Values of work function and density of states near the Fermi level for films that contain nickel

For 6 films that contain nickel, the work function and density of states near the Fermi level were computed with PBEsol using GPAW 26.7.0, and the results are given in the table.

| crystal | crystal structure | film | work function (eV) | DOS within 0.2 eV of the Fermi level (states/eV per atom) |
|---|---|---|---|---|
| FeNi5(110) | Pmmm | 6.0 Å | 5.14 | 1.409 |
| Fe2Ni(10-11) | CdI2 type | 4.0 Å | 4.87 | 1.087 |
| In2Ni3Au(100) | I4mm | 3.9 Å | 4.59 | 1.006 |
| Ti2NiPtSi2(010) | P2_1/m | 5.6 Å | 4.58 | 0.997 |
| Mg4Ni3(110) | C2/m | 11.4 Å | 3.65 | 0.660 |
| CaNiAgP2(100) | I-4m2 | 8.1 Å | 3.48 | 0.278 |

Ordered by work function, the crystals appear in exactly the same sequence as when ordered by density of states near the Fermi level. Among these crystals, FeNi5(110) shows the largest work function (5.14 eV), while CaNiAgP2(100) shows the smallest (3.48 eV).